### Calculated change in volume per atom, substitution energy and distance to the site's neighbours of point defects in crystals that contain cadmium

Below are 17 point defects in crystals that contain cadmium. Their change in volume per atom, substitution energy and distance to the site's neighbours come from PBEsol calculations run in VASP 6.6.1.

<table>
<tr><th>crystal</th><th>crystal structure</th><th>defect</th><th>change in volume (%)</th><th>substitution energy (eV)</th><th>mean distance to neighbours (Å)</th></tr>
<tr><td>CdNi3C</td><td>Pm-3m</td><td>Al-doped, cell of 40 atoms</td><td>-0.82</td><td>-1.53</td><td>2.567</td></tr>
<tr><td>Ga3InCd2O8</td><td>R-3m</td><td>Cl-doped, cell of 28 atoms</td><td>4.89</td><td>2.32</td><td>2.533</td></tr>
<tr><td>Cd4TeS3</td><td>P3m1</td><td>Sb-doped, cell of 32 atoms</td><td>1.64</td><td>2.09</td><td>2.693</td></tr>
<tr><td>Cd2SeS</td><td>R3m</td><td>Bi-doped, −3% biaxial strain in the (0001) plane, cell of 28 atoms</td><td>2.52</td><td>2.11</td><td>2.785</td></tr>
<tr><td>MgCdTe2</td><td>P3m1</td><td>As-doped, cell of 36 atoms</td><td>-1.28</td><td>1.64</td><td>2.593</td></tr>
<tr><td>CdPt3</td><td>Cu3Au type</td><td>In-doped, cell of 32 atoms</td><td>0.14</td><td>-0.74</td><td>2.812</td></tr>
<tr><td>MgSc6CdC2</td><td>Fm-3m</td><td>In-doped, cell of 40 atoms</td><td>-0.58</td><td>-2.07</td><td>3.164</td></tr>
<tr><td>Cd4Se3S</td><td>P3m1</td><td>Bi-doped, cell of 32 atoms</td><td>1.61</td><td>2.40</td><td>2.813</td></tr>
<tr><td>CdGeP2</td><td>I-42d</td><td>Pb-doped, cell of 32 atoms</td><td>2.31</td><td>1.05</td><td>2.575</td></tr>
<tr><td>ZnCdSn2O6</td><td>R3</td><td>Cr-doped, cell of 40 atoms</td><td>-1.62</td><td>0.15</td><td>1.940</td></tr>
<tr><td>Cd3Te2Se</td><td>P3m1</td><td>Cl-doped, cell of 36 atoms</td><td>1.02</td><td>0.30</td><td>2.837</td></tr>
<tr><td>CdHg5Te6</td><td>P1</td><td>Al-doped, cell of 24 atoms</td><td>-2.18</td><td>-0.08</td><td>2.674</td></tr>
<tr><td>Zn3Cd2Te2Se3</td><td>R3m</td><td>Bi-doped, cell of 30 atoms</td><td>1.71</td><td>2.20</td><td>2.665</td></tr>
<tr><td>CdPbTeSe</td><td>R3m</td><td>P-doped, +3% biaxial strain in the (0001) plane, cell of 28 atoms</td><td>-1.74</td><td>1.28</td><td>2.791</td></tr>
<tr><td>MgZnCdO3</td><td>Cm</td><td>N-doped, cell of 24 atoms</td><td>0.56</td><td>5.40</td><td>2.111</td></tr>
<tr><td>Zn2CdS3</td><td>P3m1</td><td>Al-doped, cell of 24 atoms</td><td>-0.54</td><td>0.10</td><td>2.285</td></tr>
<tr><td>HgCdSe2</td><td>P3m1</td><td>Au-doped, cell of 36 atoms</td><td>-0.76</td><td>1.87</td><td>2.558</td></tr>
</table>

No crystal here has a distance to the site's neighbours above that of In-doped MgSc6CdC2, which is 3.164 Å, and none has one below that of Cr-doped ZnCdSn2O6, which is 1.940 Å. Knowing the distance to the site's neighbours of a crystal in this set says little about its substitution energy. For these energies, the defects are taken as neutral and the atoms are exchanged with the pure elements.